**Computed outward shift of the neighbours, maximum shift of a host atom and defect formation energy of titanium vacancies**

The following table gives the outward shift of the neighbours, maximum shift of a host atom and defect formation energy for 8 titanium vacancies. These values come from PET-OMAD-S calculations carried out in UPET.

<table>
<tr><th>crystal</th><th>crystal structure</th><th>defect</th><th>mean outward shift of neighbours (Å)</th><th>max. shift of a host atom (Å)</th><th>defect formation energy (eV)</th></tr>
<tr><td>ZrTi2Pb3O9</td><td>Cmm2</td><td>Ti vacancy, cell of 29 atoms</td><td>0.30</td><td>1.1</td><td>11.79</td></tr>
<tr><td>TiTaC2</td><td>R-3m</td><td>Ti vacancy, cell of 27 atoms</td><td>0.04</td><td>0.1</td><td>6.74</td></tr>
<tr><td>TiTaNbC3</td><td>I4mm</td><td>Ti vacancy, cell of 29 atoms</td><td>0.04</td><td>0.1</td><td>6.23</td></tr>
<tr><td>HfTi3CN</td><td>Amm2</td><td>Ti vacancy (next to 1 C and 2 N), cell of 23 atoms</td><td>0.11</td><td>0.2</td><td>3.89</td></tr>
<tr><td>ZrTiN2</td><td>P4/mmm</td><td>Ti vacancy, cell of 31 atoms</td><td>0.11</td><td>0.1</td><td>3.07</td></tr>
<tr><td>Ti2SiGe</td><td>P2_1/m</td><td>Ti vacancy (site 2 of 4), cell of 31 atoms</td><td>-0.07</td><td>0.2</td><td>3.04</td></tr>
<tr><td>Ti3Au</td><td>Pm-3n</td><td>Ti vacancy, cell of 31 atoms</td><td>-0.01</td><td>0.2</td><td>1.73</td></tr>
<tr><td>ZrTi2</td><td>P6/mmm</td><td>Ti vacancy, cell of 35 atoms</td><td>-0.04</td><td>0.1</td><td>1.64</td></tr>
</table>

Crystals with a larger outward shift of the neighbours tend to have a higher defect formation energy as well. The Ti vacancy in HfTi3CN departs from this trend. Its outward shift of the neighbours is larger than that of the Ti vacancy in TiTaC2 (0.11 Å against 0.04 Å), yet its defect formation energy is lower (3.89 eV against 6.74 eV). Of the crystals in the table, the Ti vacancy in ZrTi2Pb3O9 has the highest defect formation energy (11.79 eV) and the Ti vacancy in ZrTi2 the lowest defect formation energy (1.64 eV). Each defect is neutral, and its energy refers to exchange of atoms with the pure elements.